## Computed maximum atomic spin moment, work function and density of states near the Fermi level of films with (100) faces

Each row is one of 10 films with (100) faces, and the columns give the maximum atomic spin moment, work function and density of states near the Fermi level. The numbers are calculated, using PBE as implemented in the unnamed plane-wave code.

```
crystal        crystal structure                     film  max. spin moment of an atom (μB)  work function (eV)  DOS within 0.2 eV of the Fermi level (states/eV per atom)
FeCoB2(100)               Pmn2_1                    9.0 Å                               2.0                5.01                                                      0.605
CoPd(100)                   C2/m                    4.4 Å                               2.0                4.94                                                      1.363
CrCoSi2(100)                P2_1                    9.1 Å                               1.4                4.72                                                      0.771
Co2Rh3Ir(100)                  –  13 Å, Co at the surface                               2.0                4.72                                                      1.362
Mn2SiGe(100)                P2_1                    4.6 Å                               2.8                4.36                                                      0.655
Fe7Co2C3(100)                  –   8 Å, Co at the surface                               2.6                4.30                                                      0.896
Fe2Co5(100)                    –   8 Å, Fe at the surface                               2.9                4.28                                                      1.193
Fe7Ru2C3(100)                  –   8 Å, Ru at the surface                               2.6                4.25                                                      0.918
Fe3C(100)                      –   8 Å, Fe at the surface                               2.6                4.13                                                      0.909
MnFeCo5(100)                   –   8 Å, Mn at the surface                               3.7                4.00                                                      1.112
```

As a rough pattern, crystals with a larger work function tend to have a smaller maximum atomic spin moment, though not every pair follows it. Not every pair fits. For FeCoB2(100) the work function is 5.01 eV and for CrCoSi2(100) it is 4.72 eV, so FeCoB2(100) is ahead there. Its maximum atomic spin moment, however, is larger: 2.0 μB for FeCoB2(100), 1.4 μB for CrCoSi2(100).